Listed are 8 point defects in crystals that contain tantalum with their maximum atomic spin moment, distance to the site's neighbours and maximum gap near the Fermi level, as calculated with PBEsol in VASP.

```
crystal	crystal structure	defect	max. spin moment of an atom (μB)	mean distance to neighbours (Å)	max. gap near the Fermi level (eV)
Ta2O5	Pmmn	5% N	0.51	1.94	0.6
LuYTa2O8	C2	Ir-doped, cell of 24 atoms	1.06	1.94	1.5
LiTaO3	R3c	8.33% N	0.50	2.14	2.0
RbTaO3	C2/m	4.17% N	0.47	2.02	2.3
YScTa2O8	P2	Mo-doped, cell of 24 atoms	0.76	1.98	2.5
TaNbO5	Pmc2_1	Hf-doped, cell of 28 atoms	0.13	2.00	2.7
YTaO4	P2/c	25% Hf	0.27	2.20	3.4
Y2TaNbO8	C2	Ba-doped, cell of 24 atoms	0.14	2.58	3.6
```

- The maximum atomic spin moment is largest for Ir-doped LuYTa2O8, at 1.06 μB, and smallest for Hf-doped TaNbO5, at 0.13 μB.
- The maximum gap near the Fermi level and the maximum atomic spin moment largely run against each other: a larger maximum gap near the Fermi level usually comes with a smaller maximum atomic spin moment.
- Mo-doped YScTa2O8 departs from this. Its maximum gap near the Fermi level is larger than that of LiTaO3 with 8.33% N (2.5 eV against 2.0 eV), yet its maximum atomic spin moment is larger (0.76 μB against 0.50 μB).